Bulk moduli of crystals of space group I-4

Using SevenNet 0.13.0 at the SevenNet-l3i5 level, we calculated the bulk moduli of 16 crystals of space group I-4. The values are listed below. The mean atomic mass is not a result of the calculations. It follows directly from the chemical formula.

| crystal | mean atomic mass (u) | bulk modulus (GPa) |
|---|---|---|
| Si4GeC5 | 24.50 | 195.92 |
| ZrSi4C5 | 26.36 | 187.06 |
| Si4SnC5 | 29.11 | 190.18 |
| Si4PbC5 | 37.96 | 179.94 |
| TaNbAl2O8 | 37.98 | 220.95 |
| LuYV2O8 | 41.15 | 149.36 |
| Ga2CdGeN4 | 47.56 | 164.15 |
| Al2Ga5InP8 | 47.82 | 72.21 |
| SrCaW2O8 | 51.95 | 65.12 |
| Cd2SiSnP4 | 61.94 | 57.39 |
| GaTlCu2S4 | 66.18 | 67.07 |
| Ga4SbAsP2 | 67.19 | 61.97 |
| Mg2HfSiAs4 | 69.36 | 52.75 |
| Sc2CdTe4 | 101.82 | 21.03 |
| Sn9C | 108.04 | 44.51 |
| MgCdPb2Sb4 | 129.77 | 29.74 |

At the top of the range for bulk modulus is TaNbAl2O8, with 220.95 GPa. At the bottom is Sc2CdTe4, with 21.03 GPa. There is a general tendency for the mean atomic mass to fall as the bulk modulus rises: a higher bulk modulus mostly goes with a lower mean atomic mass. Compare TaNbAl2O8 with ZrSi4C5: TaNbAl2O8 has the higher bulk modulus (220.95 GPa against 187.06 GPa) but the higher mean atomic mass (37.98 u against 26.36 u). The 5 crystals that contain carbon have a mean bulk modulus of 159.52 GPa, compared with 87.43 GPa for the others. The bulk modulus decreases steadily along the series Si4GeC5 195.92 GPa, Si4SnC5 190.18 GPa, Si4PbC5 179.94 GPa, in which a single element is replaced by the next one down its group.